I used UPET with PET-MAD-S 1.6 to calculate the mean nearest-neighbour distance and surface energy of 9 films that contain arsenic, and the table lists the results.

```
crystal              crystal structure    film  mean nearest-neighbour distance (Å)  surface energy (J/m²)
BAs(110)                   zinc blende  10.1 Å                                 2.04                    1.6
BSi2As(110)                      I-42d   7.2 Å                                 2.03                    1.6
NbMoAs2(010)                    P2_1/m   3.5 Å                                 2.50                    1.3
Ga3AsP2(100)                     I-4m2   5.8 Å                                 2.36                    0.8
InBAsN(11-20)                      R3m   6.9 Å                                 1.78                    0.8
BaCu2AsP(100)                     I4mm   8.2 Å                                 2.53                    0.8
GaAs(110)                  zinc blende   8.1 Å                                 2.43                    0.7
Al2Ga3Sb3As2(11-20)                R3m   8.5 Å                                 2.53                    0.6
Sn4As3(10-11)                     R-3m   3.5 Å                                 2.67                    0.5
```

The mean surface energy is 1.3 J/m² for the 3 crystals that contain boron and 0.8 J/m² for the others. Crystals with a higher surface energy mostly have a smaller mean nearest-neighbour distance. Compared with InBAsN(11-20), BAs(110) has a higher surface energy, 1.6 J/m² against 0.8 J/m². Its mean nearest-neighbour distance, however, is larger: 2.04 Å for BAs(110) and 1.78 Å for InBAsN(11-20).